Table 1 gives calculated values of volume per atom and band gap for 12 crystals that contain sulfur. The calculations used PBEsol and were run in ABINIT 10.8.3. The column of mean atomic masses is derived from the formulas, not from the calculations. Measured band gaps are usually larger than those obtained with PBEsol.

| crystal | mean atomic mass (u) | volume per atom (Å³) | band gap (eV) |
|---|---|---|---|
| Tl3SbS3 (R3m) | 118.73 | 26.7 | 1.123 |
| Au6AsPS6 (R3) | 105.72 | 20.5 | 1.323 |
| Cd2SeS (Cm) | 83.96 | 26.4 | 0.746 |
| Se3S (Im-3m) | 67.24 | 20.3 | 0.000 |
| ZnCd2S3 (P3m1) | 64.40 | 22.8 | 1.128 |
| CdZnS2 (R3m) | 60.48 | 21.9 | 1.252 |
| GeS (rock salt) | 52.34 | 19.0 | 0.000 |
| ZrSiS (P4/nmm) | 50.46 | 16.6 | 0.000 |
| SiGeS4 (I-4) | 38.16 | 22.6 | 2.239 |
| Be2CdS3 (I-4m2) | 37.77 | 17.2 | 2.610 |
| TiS2 (Pa-3) | 37.33 | 17.4 | 0.000 |
| BeS3 (P-42_1m) | 26.30 | 19.3 | 1.723 |

Where the mean atomic mass is higher, the volume per atom is usually larger as well. ZrSiS runs against this tendency when compared with BeS3. Its mean atomic mass is higher, with 50.46 u as opposed to 26.30 u. Its volume per atom, however, is smaller, with 16.6 Å³ as opposed to 19.3 Å³.